The following table gives mean nearest-neighbour distance and elastic constant C11 for 14 crystals of space group P4/mmm. The values were obtained from PBEsol calculations performed with Quantum ESPRESSO. The mean atomic mass column follows from the formulas and is not an outcome of the calculations.

| crystal | mean nearest-neighbour distance (Å) | mean atomic mass (u) | C11 (GPa) |
|---|---|---|---|
| CsN3 | 1.699 | 43.7 | 29 |
| Mg3BN3 | 1.756 | 18.0 | 277 |
| KN3 | 1.622 | 20.3 | 40 |
| YSc2InN4 | 2.313 | 43.7 | 353 |
| Sr2ZrTiO6 | 2.140 | 41.0 | 310 |
| YHF2 | 2.142 | 32.0 | 217 |
| Ca2MgSbN | 2.477 | 48.0 | 141 |
| MgZr2IN3 | 2.299 | 53.7 | 311 |
| TiTaAl2 | 2.806 | 70.7 | 289 |
| FeNiPt2 | 2.632 | 126.2 | 359 |
| RbN3 | 1.656 | 31.9 | 34 |
| HfTa3C4 | 2.225 | 96.2 | 597 |
| CuIr | 2.617 | 127.9 | 408 |
| ZrTiPb2O6 | 2.148 | 64.9 | 298 |

A higher mean atomic mass is, for the most part, accompanied by a higher elastic constant C11. The tendency does not hold for CsN3 compared with Mg3BN3. Although the mean atomic mass of CsN3 is higher, 43.7 u as opposed to 18.0 u, its elastic constant C11 of 29 GPa is lower than the 277 GPa of Mg3BN3. Of the crystals listed, 7 contain nitrogen. Their mean elastic constant C11 is 169 GPa, while that of the others is 354 GPa.

It should be borne in mind that such calculations do not show whether every crystal listed can be synthesised. Some are known only as computed structures.